For 9 point defects in crystals that contain oxygen, the following table gives the maximum gap near the Fermi level and maximum atomic spin moment. All values were calculated with B3LYP, using VASP 6.6.1. All structures had first been relaxed with r2SCAN, and the calculations were then done on them.

```
crystal    crystal structure                        defect  max. gap near the Fermi level (eV)  max. spin moment of an atom (μB)
AlGaO3                   R32                        25% Zn                               4.720                               0.1
Mg3ZnO4                 Cmmm  Zn vacancy, cell of 31 atoms                               4.759                               0.2
HfTiO4                 I-4m2  Hf vacancy, cell of 29 atoms                               2.686                               1.2
Ag2O3                   Fdd2    Pd-doped, cell of 30 atoms                               1.769                               0.6
Mg4SiSnO8              F-43m  Mg vacancy, cell of 27 atoms                               2.894                               0.5
BiFeO3                   R3c    Mn-doped, cell of 30 atoms                               2.599                               4.0
Y2Zr2O7                Fd-3m   Y vacancy, cell of 43 atoms                               3.775                               0.2
ZrTiPb2O6               I4mm     N-doped, cell of 30 atoms                               1.494                               0.6
SiO2                    C2/c    Ag-doped, cell of 24 atoms                               4.598                               0.5
```

As a rule, though not always, the crystals whose maximum atomic spin moment is larger are those whose maximum gap near the Fermi level is smaller. The tendency has exceptions. One is Mn-doped BiFeO3, which has a larger maximum atomic spin moment than N-doped ZrTiPb2O6 (4.0 μB against 0.6 μB) but a maximum gap near the Fermi level of 2.599 eV, larger than the 1.494 eV of N-doped ZrTiPb2O6. The maximum atomic spin moment ranges from 0.1 μB for AlGaO3 with 25% Zn to 4.0 μB for Mn-doped BiFeO3.